Listed below are 11 crystals of space group P-6m2. Their density, electron mean free path at 300 K and c-axis phonon-limited resistivity at 300 K were calculated in the unnamed code with PBEsol.

| crystal | density (g/cm³) | electron mean free path at 300 K (nm) | c-axis phonon-limited resistivity at 300 K (μΩ cm) |
|---|---|---|---|
| Ti2W3N5 | 12.15 | 6 | 74.4 |
| TiTaAlC | 8.05 | 11 | 32.2 |
| ZrNb5N6 | 8.33 | 11 | 30.7 |
| Pt3Ir | 21.69 | 3 | 25.3 |
| Pt3Ru3W2 | 18.14 | 7 | 19.9 |
| NbVN2 | 7.47 | 11 | 19.5 |
| InNi6Sn | 9.77 | 15 | 11.3 |
| ZrHfC2 | 9.80 | 19 | 10.5 |
| Hf3TiN4 | 12.15 | 8 | 10.1 |
| TaNbCo6 | 11.28 | 9 | 9.8 |
| ZrHf3N4 | 12.31 | 9 | 7.4 |

- Pt3Ir has the highest density (21.69 g/cm³), and NbVN2 has the lowest density (7.47 g/cm³).
- Crystals with a longer electron mean free path at 300 K mostly have a lower density.
- Against the trend, ZrHfC2 has a longer electron mean free path at 300 K than TiTaAlC, 19 nm against 11 nm, while its density of 9.80 g/cm³ is higher than the 8.05 g/cm³ of TiTaAlC.